Below, 10 crystals of space group I4/mmm that contain gold are compared by their density of states near the Fermi level, density, mean nearest-neighbour distance and formation energy. Every entry is a calculated result, obtained with PBE in SIESTA.

```
crystal   DOS within 0.2 eV of the Fermi level (states/eV per atom)  density (g/cm³)  mean nearest-neighbour distance (Å)  formation energy (eV/atom)
Zr2Au                                                          0.52             9.95                                2.988                      -0.417
Hf2Au                                                          0.36            15.01                                2.977                      -0.442
AuPdSn                                                         0.46            11.88                                2.809                      -0.265
CuAuSn                                                         0.32            11.21                                2.712                      -0.051
V4Au5                                                          0.80            13.60                                2.652                       0.025
Li3AuCl4                                                       0.05             3.84                                2.603                      -1.387
Cu2Au                                                          0.30            12.78                                2.578                      -0.035
Ni2Au                                                          1.33            13.19                                2.503                       0.139
Cs2AuF4                                                        0.43             5.65                                2.450                      -2.116
Li3AuF4                                                        0.08             5.10                                2.138                      -2.174
```

Crystals with a higher formation energy tend to have a higher density as well. CuAuSn and Hf2Au run against this tendency. CuAuSn has the higher formation energy (-0.051 eV/atom against -0.442 eV/atom), yet its density is lower (11.21 g/cm³ against 15.01 g/cm³). The density ranges from 3.84 g/cm³ for Li3AuCl4 to 15.01 g/cm³ for Hf2Au.